Crystals that contain indium: band gaps

This table contains calculated values of band gaps for 10 crystals that contain indium. The calculations used GLLB-SC and were carried out in GPAW 26.7.0. The crystal structures were relaxed beforehand with PBEsol. The mean atomic mass follows from the chemical formula and is therefore not an output of the calculations.

| crystal | mean atomic mass (u) | band gap (eV) |
|---|---|---|
| LiInCl4 (R-3m) | 43.9 | 4.004 |
| ScAlInN3 (P3m1) | 38.1 | 3.486 |
| Sc2InN3 (P3m1) | 41.1 | 3.013 |
| YAl2InN4 (Pmmm) | 39.2 | 2.400 |
| AlGa2InP4 (P-4m2) | 50.6 | 2.375 |
| AlInAsP (P3m1) | 61.9 | 2.244 |
| AlIn3AsP3 (Aem2) | 67.4 | 1.827 |
| NaInI2O6 (Pc) | 48.8 | 1.817 |
| Al2InAs3 (P3m1) | 65.6 | 1.758 |
| AlIn2Sb3 (P3m1) | 103.7 | 0.651 |

In general, where the mean atomic mass is higher, the band gap is smaller. Compare LiInCl4 (mean atomic mass 43.9 u, band gap 4.004 eV) with YAl2InN4 (mean atomic mass 39.2 u, band gap 2.400 eV). Here the crystal with the higher mean atomic mass has the larger band gap.

AlInAsP and NaInI2O6 also run counter to the tendency. Of the two, AlInAsP has the higher mean atomic mass (61.9 u versus 48.8 u), while its band gap is larger (2.244 eV versus 1.817 eV). Band gap ranges from 0.651 eV for AlIn2Sb3 to 4.004 eV for LiInCl4. The 3 crystals that contain nitrogen have a mean band gap of 2.966 eV. The others have a mean of 2.097 eV.